For 14 crystals that contain zinc, the table gives the band gap and effective electron mass. These are calculated values, obtained with LDA in SIESTA 5.4.2. The crystal structures were relaxed beforehand with PBE, a different method from the one used for the values here. The mean atomic mass column is derived from the formula and is not a computed property.

```
crystal,structure,band gap (eV),mean atomic mass (u),electron mass (mₑ)
ZnIn2Se4,I-42m,0.7,87.3,0.09
Zn3HgS4,P3m1,0.7,65.6,0.11
Li2Zn2AsP,R3m,0.9,41.8,0.07
ZnPbSeS,R3m,1.0,95.9,0.50
ZnCdSn2O4,Imm2,1.1,59.9,0.31
CaZn2SnO4,C2/m,1.2,44.2,0.28
ZnSnO3,R-3,1.2,46.4,0.17
ZnAl2Se4,I-42m,1.8,62.2,0.16
MgZn4S5,R3m,2.1,44.6,0.17
ZnAl4CdO8,F-43m,3.1,29.6,0.31
ZnSiN2,P2_1/c,3.3,30.4,0.33
MgHf2ZnO6,Pmc2_1,3.5,54.3,0.42
ZnSiO3,R-3,3.6,28.3,0.33
MgZnAl4O8,F-43m,4.4,23.3,0.36
```

The mean atomic mass mostly runs against the band gap. Crystals whose band gap is larger generally show a lower mean atomic mass. A case that breaks the pattern is ZnAl2Se4. Its band gap of 1.8 eV is larger than the 0.9 eV of Li2Zn2AsP, and yet its mean atomic mass, at 62.2 u, is higher than the 41.8 u of Li2Zn2AsP. A further case is MgHf2ZnO6 compared with CaZn2SnO4: MgHf2ZnO6 has a larger band gap, 3.5 eV against 1.2 eV, but a mean atomic mass that is higher, 54.3 u against 44.2 u. For the 3 entries that contain magnesium, the band gap averages 3.3 eV. For all other entries the average is 1.7 eV.

Band gaps calculated with LDA are usually smaller than measured ones.